Data set on crystals that contain chlorine, with minimum direct gap and mean nearest-neighbour distance

The values below were calculated, not measured. They cover minimum direct gap and mean nearest-neighbour distance for 15 crystals that contain chlorine and were obtained with rev-vdW-DF2 in Quantum ESPRESSO.

\begin{tabular}{lrrr}
\hline
crystal & structure & minimum direct gap (eV) & mean nearest-neighbour distance (Å) \\
\hline
AuBiNCl & R3m & 0.602 & 2.550 \\
SbI3Cl8 & P-1 & 0.826 & 2.459 \\
IrTe6Cl3 & R-3c & 1.285 & 2.734 \\
MoCl6 & Im-3m & 1.422 & 2.301 \\
Ge3Cl8 & P2\_1/c & 1.560 & 2.368 \\
AuCl & P4\_2/ncm & 1.730 & 2.353 \\
AgCl & Cmcm & 1.871 & 2.732 \\
WCl6 & Im-3m & 1.956 & 2.301 \\
BeCl2 & fluorite & 1.995 & 2.582 \\
TlCl & Cmcm & 2.315 & 3.009 \\
AgPb4ClO4 & P4/n & 2.496 & 2.294 \\
SnPbCl4 & R-3m & 2.654 & 2.906 \\
PbCl2 & P6\_3mc & 3.020 & 2.923 \\
SrPbCl4 & P4/nmm & 3.393 & 2.834 \\
AsCl3 & P2\_12\_12\_1 & 3.906 & 2.232 \\
\hline
\end{tabular}

Of the crystals listed, AsCl3 had the largest minimum direct gap, 3.906 eV, and AuBiNCl the smallest minimum direct gap, 0.602 eV. The minimum direct gap and the mean nearest-neighbour distance did not follow each other in any clear way here. Crystals that contain lead, 4 in all, averaged 2.891 eV in minimum direct gap, against 1.770 eV for the remaining ones.